## Mean nearest-neighbour distance, formation energy and density for crystals that contain molybdenum

We calculated mean nearest-neighbour distance, formation energy and density for 12 crystals that contain molybdenum. The method was PET-OMat-S. The program was UPET. The results are listed below. The column of mean atomic mass comes from the chemical formula alone.

| crystal | structure | mean nearest-neighbour distance (Å) | formation energy (eV/atom) | density (g/cm³) | mean atomic mass (u) |
|---|---|---|---|---|---|
| AlMo2N3 | R32 | 2.089 | -0.5054 | 7.4 | 43 |
| Al3Mo | P4/mmm | 2.765 | -0.0226 | 4.6 | 44 |
| ZrMoC2 | P-6m2 | 2.221 | -0.4723 | 7.7 | 53 |
| HfTiMoN3 | Imm2 | 2.147 | -1.2891 | 9.5 | 61 |
| TiMo | C2/m | 2.602 | 0.0759 | 7.3 | 72 |
| V2Mo8Si3Ge3 | C2 | 2.533 | -0.3152 | 8.4 | 73 |
| WMoN2 | Imm2 | 2.183 | -0.3120 | 12.5 | 77 |
| Mo3Si | Fm-3m | 2.684 | -0.0487 | 8.8 | 79 |
| Ta2NbMoC3 | Pm | 2.172 | -0.4363 | 11.4 | 84 |
| TaCoRuMo | Pmmm | 2.699 | -0.0535 | 12.5 | 109 |
| ReMo3 | P4/mmm | 2.727 | 0.0284 | 12.6 | 119 |
| W2Mo | C2/m | 2.750 | -0.0072 | 16.0 | 155 |

A higher formation energy tends to go with a larger mean nearest-neighbour distance. TiMo and Al3Mo run against this tendency. The formation energy of TiMo is higher, at 0.0759 eV/atom against -0.0226 eV/atom. Yet its mean nearest-neighbour distance is smaller, at 2.602 Å against 2.765 Å. The mean nearest-neighbour distance ranges from 2.089 Å for AlMo2N3 to 2.765 Å for Al3Mo.